We calculated the net spin moment per atom and band gap on the k-point mesh of 11 crystals that contain oxygen with PBE+U in VASP 6.6.1, and the results are listed below. A gap below 0.1 eV counts as zero.

<table>
<tr><th>crystal</th><th>net moment per atom (μB)</th><th>gap on the k-point mesh (eV)</th></tr>
<tr><td>Ta2Zn2Co2O9 (P-3c1)</td><td>0.000</td><td>2.84</td></tr>
<tr><td>Ba2MnO3F (P4/nmm)</td><td>0.571</td><td>0.00</td></tr>
<tr><td>LiMnGe2O6 (C222)</td><td>0.000</td><td>1.86</td></tr>
<tr><td>Li4Co3Sn5O16 (Cm)</td><td>0.107</td><td>0.78</td></tr>
<tr><td>Rb2V6O13 (C2/m)</td><td>0.286</td><td>0.74</td></tr>
<tr><td>Rb2K4Co2O5 (P4_2/mnm)</td><td>0.000</td><td>1.59</td></tr>
<tr><td>YCr4Ni3O12 (Im-3)</td><td>0.750</td><td>0.25</td></tr>
<tr><td>Ca5V2BiO10 (P1)</td><td>0.167</td><td>1.01</td></tr>
<tr><td>KCrGe3O8 (P-1)</td><td>0.231</td><td>2.51</td></tr>
<tr><td>K2Fe2O3 (I2_13)</td><td>0.000</td><td>2.05</td></tr>
<tr><td>La2MnPtO6 (P2_1/c)</td><td>0.000</td><td>1.73</td></tr>
</table>

As a rule of thumb, the band gap on the k-point mesh tends to be smaller where the net spin moment per atom is larger. There are exceptions. KCrGe3O8 goes against this: its net spin moment per atom is larger than that of Rb2K4Co2O5 (0.231 μB against 0.000 μB), yet its band gap on the k-point mesh is larger (2.51 eV against 1.59 eV).